### Calculated defect formation energy and outward shift of the neighbours for point defects in crystals that contain copper

Calculated defect formation energy and outward shift of the neighbours are given for 14 point defects in crystals that contain copper. The calculations were done with PBE in VASP.

| crystal | crystal structure | defect | defect formation energy (eV) | mean outward shift of neighbours (Å) |
|---|---|---|---|---|
| CuAgO | Cmme | Cu-on-Ag antisite, cell of 24 atoms | -0.3 | -0.28 |
| Cu3AgBr4 | P-42m | Ag vacancy, −2% biaxial strain in the (001) plane, cell of 31 atoms | -0.5 | -0.19 |
| GaCu6Pt | P4/mmm | Pt vacancy, cell of 31 atoms | 1.6 | -0.05 |
| Cu2O | Pn-3m | Cu vacancy, cell of 47 atoms | -0.2 | -0.05 |
| Mg2ZnCu3 | R-3m | Cu vacancy, cell of 23 atoms | 1.0 | -0.05 |
| AlCu | WC type | Al vacancy, cell of 35 atoms | 0.2 | -0.03 |
| Al4CuPt | I422 | Cu-on-Al antisite, cell of 24 atoms | 0.7 | -0.02 |
| GaCu3 | P6_3/mmc | Cu-on-Ga antisite, cell of 24 atoms | 0.6 | -0.02 |
| Co2CuS4 | spinel | Cu vacancy, cell of 27 atoms | 1.3 | 0.00 |
| NaLiCu2O4 | P-1 | O vacancy (4-fold site), cell of 23 atoms | 1.7 | 0.01 |
| Al2NiCu | P4/mmm | Cu-on-Ni antisite, cell of 32 atoms | 1.1 | 0.04 |
| InCuSn2O6 | R3 | In vacancy, cell of 39 atoms | 3.6 | 0.12 |
| CuSnO2 | Pm | Cu vacancy (site 2 of 3), cell of 23 atoms | 1.0 | 0.16 |
| ScAlCu2O4 | P2/m | Sc vacancy, cell of 31 atoms | 9.6 | 0.16 |

In most cases, a larger outward shift of the neighbours goes with a higher defect formation energy. Exceptions may occur. One exception is the Cu-on-Al antisite in Al4CuPt compared with the Pt vacancy in GaCu6Pt: the Cu-on-Al antisite in Al4CuPt has the larger outward shift of the neighbours of the two (-0.02 Å against -0.05 Å), yet its defect formation energy is lower (0.7 eV against 1.6 eV). The defects carry no charge. Energies are stated for exchange of atoms with the pure elements.